# Transverse speed of sound, Poisson's ratio, volume per atom and longitudinal speed of sound for crystals of space group Amm2

For a first look at crystals of space group Amm2, the table shows the transverse speed of sound, Poisson's ratio, volume per atom and longitudinal speed of sound of 8 of them, as calculated with MACE-MPA-0 in MACE.

\begin{tabular}{lrrrr}
\hline
crystal & transverse speed of sound (km/s) & Poisson's ratio & volume per atom (Å³) & longitudinal speed of sound (km/s) \\
\hline
LaTaCoAu & 1.388 & 0.382 & 20.9 & 3.172 \\
KScNb2O6 & 3.489 & 0.324 & 13.5 & 6.833 \\
Ti4V4CN7 & 4.933 & 0.274 & 9.1 & 8.842 \\
Zr2ZnNi2Ge & 2.782 & 0.296 & 15.3 & 5.164 \\
IrWO5 & 2.624 & 0.347 & 13.7 & 5.416 \\
Eu2Rh4Si3As & 2.623 & 0.248 & 17.8 & 4.532 \\
ScMnCo & 2.858 & 0.330 & 13.9 & 5.672 \\
La3Rh3SnSb2 & 1.982 & 0.335 & 23.3 & 3.979 \\
\hline
\end{tabular}

Crystals with a larger volume per atom mostly have a lower longitudinal speed of sound. ScMnCo and IrWO5 go against this. With 13.9 Å³, ScMnCo has the larger volume per atom (for IrWO5 it is 13.7 Å³), but the longitudinal speed of sound of ScMnCo, 5.672 km/s, is higher than that of IrWO5, 5.416 km/s. The volume per atom runs from 9.1 Å³ for Ti4V4CN7 up to 23.3 Å³ for La3Rh3SnSb2. These results don't tell us which crystals can be made in practice. Some of the crystals here exist only on paper.